We report the density of states near the Fermi level and work function of 8 films that contain copper. Every value results from a calculation with PBE+D3(BJ) in GPAW. A preceding relaxation with PBE provides the crystal structures used here.

```
crystal,crystal structure,film,DOS within 0.2 eV of the Fermi level (states/eV per atom),work function (eV)
InCuO2(11-20),P3m1,7.0 Å,0.644,4.62
Cu2As(001),P4/nmm,5.9 Å,0.450,4.89
MgCu2SnSe4(100),C2/m,12.6 Å,0.391,5.41
InCuAu(001),Cmcm,11.3 Å,0.363,4.54
Al3Cu2Ag(001),–,"13 Å, Ag at the surface",0.296,4.07
Al3Cu2Au(001),–,"13 Å, Au at the surface",0.296,4.44
Cu2AgSn(010),P2_1/m,9.0 Å,0.282,4.47
AlCu(001),–,"13 Å, Cu at the surface",0.259,4.29
```

A larger work function mostly goes with a higher density of states near the Fermi level in this set. MgCu2SnSe4(100) and InCuO2(11-20) illustrate a departure: the work function is 5.41 eV for MgCu2SnSe4(100) and 4.62 eV for InCuO2(11-20), but the density of states near the Fermi level of MgCu2SnSe4(100) (0.391 states/eV per atom) is lower than that of InCuO2(11-20) (0.644 states/eV per atom). The density of states near the Fermi level ranges from 0.259 states/eV per atom for AlCu(001) to 0.644 states/eV per atom for InCuO2(11-20). For the 3 entries that contain aluminium, the average density of states near the Fermi level comes to 0.284 states/eV per atom, while the remaining entries average 0.426 states/eV per atom.